The table lists maximum atomic spin moments for 15 crystals of three elements, calculated with BLYP in VASP. These calculations use structures relaxed with PBE. Only the mean atomic mass is not a calculated quantity, as it is set by the formula.

```
crystal	structure	max. spin moment of an atom (μB)	mean atomic mass (u)
MgVHg6	P-6m2	2.70	159.85
CsMn2Bi2	I4/mmm	3.85	132.15
Co3NiPt4	Im-3m	1.98	126.98
MnPtSb	half-Heusler	3.81	123.93
Fe3Co2Pt	Cmmm	2.77	80.08
Mn2TeSe	P-6m2	3.92	79.11
MnHI	P6_3/mmc	4.31	60.95
Fe3Co2Ni	Cmmm	2.70	57.35
CsMn2B2	I4/mmm	1.99	52.88
NbMnP2	P-3m1	2.00	52.45
HfMo3O8	Immm	1.74	49.53
NbMoO4	I-4m2	2.03	42.14
Cr2MoN3	P-62c	0.83	40.33
NbVO4	I-4m2	1.71	34.64
NbVO4	Pmma	1.42	34.64
```

Values of maximum atomic spin moment run from 0.83 μB (Cr2MoN3) up to 4.31 μB (MnHI). A larger maximum atomic spin moment mostly goes with a higher mean atomic mass. Compared with MgVHg6, MnHI has a larger maximum atomic spin moment (4.31 μB, 2.70 μB) and still a lower mean atomic mass (60.95 u, 159.85 u).